Calculated elastic constant C44, elastic constant C13 and estimated Vickers hardness for crystals that contain germanium

For 10 crystals that contain germanium, the elastic constant C44, elastic constant C13 and estimated Vickers hardness were calculated with PBEsol, using VASP, and are collected in the following table.

| crystal | structure | C44 (GPa) | C13 (GPa) | estimated Vickers hardness (GPa) |
|---|---|---|---|---|
| SiGe5 | P-3m1 | 47.14 | 30 | 7.9 |
| GeSn | P3m1 | 22.90 | 30 | 3.7 |
| SiGe | P6_3mc | 47.83 | 31 | 8.6 |
| Si7Ge | P3m1 | 46.67 | 36 | 9.0 |
| AlGeP | P3m1 | 40.60 | 39 | 7.1 |
| SiGeSn2 | P-4m2 | 42.62 | 40 | 5.1 |
| Si3Ge | R-3m | 52.99 | 41 | 8.8 |
| Ge2C | I4_1/amd | 94.62 | 85 | 7.9 |
| Si3GeSn2N8 | R3m | 138.90 | 99 | 22.9 |
| SiGe5N8 | I-4 | 158.26 | 164 | 16.2 |

Where the elastic constant C44 is higher, the estimated Vickers hardness is mostly higher too. This does not hold for Ge2C and Si7Ge. The elastic constant C44 of Ge2C is higher (94.62 GPa against 46.67 GPa), but its estimated Vickers hardness is lower, at 7.9 GPa against 9.0 GPa. The mean estimated Vickers hardness is 11.2 GPa among the 7 crystals that contain silicon and 6.2 GPa among the others.